For this table we took 11 crystals that contain lead and ran EAM calculations in LAMMPS 22 Jul 2025 to get their volume per atom and density. The mean atomic mass column came from the formulas, not from the calculations.

| crystal | structure | volume per atom (Å³) | density (g/cm³) | mean atomic mass (u) |
|---|---|---|---|---|
| Mg5Pb | R32 | 23.661 | 3.845 | 54.8 |
| Mg2Pb | CdI2 type | 25.317 | 5.593 | 85.3 |
| Al2Pb | CdI2 type | 22.722 | 6.362 | 87.1 |
| Cu3Pb | R-3m | 15.152 | 10.900 | 99.5 |
| AlPb | R-3m | 24.815 | 7.835 | 117.1 |
| AlPb | P4/mmm | 24.560 | 7.917 | 117.1 |
| CoAg2Pb | Heusler | 18.788 | 10.647 | 120.5 |
| AgPb | P4/nmm | 23.593 | 11.088 | 157.5 |
| AgPb | CsCl type | 23.147 | 11.302 | 157.5 |
| AgPb3 | I4/mmm | 26.766 | 11.314 | 182.4 |
| AgAuPb8 | C222 | 29.693 | 10.975 | 196.2 |

When we lined up mean atomic mass against density, the crystals with a higher mean atomic mass mostly had a higher density too, though not in every case. AgAuPb8 and AgPb (CsCl type) were among the cases that broke the trend. With 196.2 u, AgAuPb8 had a mean atomic mass that was higher than the 157.5 u of AgPb (CsCl type), and still its density of 10.975 g/cm³ was lower than the 11.302 g/cm³ of AgPb (CsCl type). We used the relation that density equals the mean atomic mass over the volume per atom. Taking mass in u and volume in Å³, a factor of 1.6605 converts the result to g/cm³.